**Comparing band gap and maximum atomic spin moment across crystals of space group R3 that contain oxygen**

The table lists the band gap and maximum atomic spin moment of 8 crystals of space group R3 that contain oxygen. All values were calculated with PBEsol in GPAW. The crystal structures were relaxed with PBE before these calculations.

| crystal | band gap (eV) | max. spin moment of an atom (μB) |
|---|---|---|
| MnFeP2O6 | 0.75 | 4.225 |
| Fe2SnPbO6 | 0.43 | 3.709 |
| ZrFe2PbO6 | 0.88 | 3.704 |
| TiFe2BiO6 | 0.00 | 3.575 |
| ScFe2RuO6 | 0.00 | 3.568 |
| Ni3TeO6 | 0.24 | 1.510 |
| ScRuBi2O6 | 0.00 | 0.746 |
| ZnCuSn2O6 | 0.00 | 0.601 |

Fe2SnPbO6 and ZrFe2PbO6 have almost the same maximum atomic spin moment, 3.709 μB and 3.704 μB. But their band gap is clearly different: 0.43 eV for Fe2SnPbO6 and 0.88 eV for ZrFe2PbO6. There is a trend in the table. Crystals with a larger maximum atomic spin moment tend to have a larger band gap. TiFe2BiO6 does not fit the trend when compared with Ni3TeO6. It has the larger maximum atomic spin moment of the two (3.575 μB and 1.510 μB). However, its band gap is smaller (0.00 eV and 0.24 eV). 5 crystals in the table contain iron. Their mean band gap is 0.41 eV. The other crystals have a mean band gap of 0.08 eV.

With PBEsol, the calculated band gap is usually smaller than the measured one. Not all of these crystals may be possible to make. Calculations like these cannot tell. Some exist only on paper.